## Results for point defects in crystals that contain cerium: maximum atomic spin moment and change in volume per atom

For 9 point defects in crystals that contain cerium, the maximum atomic spin moment and change in volume per atom given here were obtained from calculations with PBEsol, performed in VASP.

```
crystal    crystal structure                      defect  max. spin moment of an atom (μB)  change in volume (%)
CeCu2Ge2              I4/mmm                      10% Bi                               0.6                  3.47
CeCoSn                P4/nmm                    12.5% Bi                               1.0                  0.91
CeZr3O8                 Amm2  In-doped, cell of 24 atoms                               0.2                  1.15
CeLuMgGe2               Cmmm                    12.5% Si                               0.4                 -0.45
CeO2                fluorite   P-doped, cell of 24 atoms                               0.2                  5.04
CeAl2            cubic Laves                    6.25% Pb                               0.6                  2.41
CeAs               rock salt                      25% Zr                               0.4                 -6.22
LaCeH4                  R-3m                      25% Sr                               0.8                  2.47
CeRuPO                P4/nmm                     12.5% N                               0.4                  0.11
```

Among the crystals in the table, P-doped CeO2 has the largest change in volume per atom, at 5.04 %, and CeAs with 25% Zr has the smallest change in volume per atom, at -6.22 %. Within this table, the change in volume per atom and the maximum atomic spin moment show no clear relation to each other.